Table of effective hole mass and minimum direct gap for crystals of space group Cm

For 9 crystals of space group Cm, the effective hole mass and minimum direct gap were calculated with PBE+D3(BJ) in VASP. The results are listed in the table below. All calculations used structures previously relaxed with PBEsol. The mean atomic mass is not a calculated result. It follows directly from the chemical formula.

| crystal | hole mass (mₑ) | mean atomic mass (u) | minimum direct gap (eV) |
|---|---|---|---|
| Na3Cu5O4 | 0.958 | 38 | 0.914 |
| MgZnO2 | 0.869 | 30 | 1.972 |
| Tl3Cu5O4 | 0.521 | 83 | 0.413 |
| Al4AsP3 | 0.323 | 34 | 1.704 |
| Al2GaAsP2 | 0.264 | 43 | 1.555 |
| MgCd2HgTe4 | 0.174 | 120 | 0.752 |
| Al2GaSb2As | 0.136 | 74 | 0.359 |
| RbGeI2Br | 0.126 | 98 | 0.762 |
| AlIn2Sb2P | 0.083 | 89 | 0.348 |

Na3Cu5O4 has the largest effective hole mass in the table (0.958 mₑ). The smallest effective hole mass is found for AlIn2Sb2P (0.083 mₑ). As a rule, a higher mean atomic mass goes with a smaller effective hole mass, though not in every case. The tendency does not hold for Tl3Cu5O4 and Al2GaAsP2. The mean atomic mass of Tl3Cu5O4, 83 u, is higher than that of Al2GaAsP2, 43 u, but its effective hole mass, 0.521 mₑ, is larger than the 0.264 mₑ of Al2GaAsP2.